For each of 6 crystals of space group P6_3/mcm, the table gives the volume per atom and lattice parameter c as calculated with PBE in SIESTA 5.4.2.

| crystal | volume per atom (Å³) | c (Å) |
|---|---|---|
| Nb5Si3 | 16.4 | 5.281 |
| Ti5Si3 | 15.6 | 5.144 |
| Mn5Si3 | 11.3 | 4.580 |
| Ta5Si3 | 16.2 | 5.276 |
| La5Pb3 | 35.9 | 7.109 |
| Hf5Si3 | 18.6 | 5.515 |

At the top of the volume per atom range is La5Pb3 with 35.9 Å³, and at the bottom is Mn5Si3 with 11.3 Å³. Every crystal holds the same rank in volume per atom as in lattice parameter c.

Densities from PBE are usually slightly too low, because the volumes are slightly larger than measured.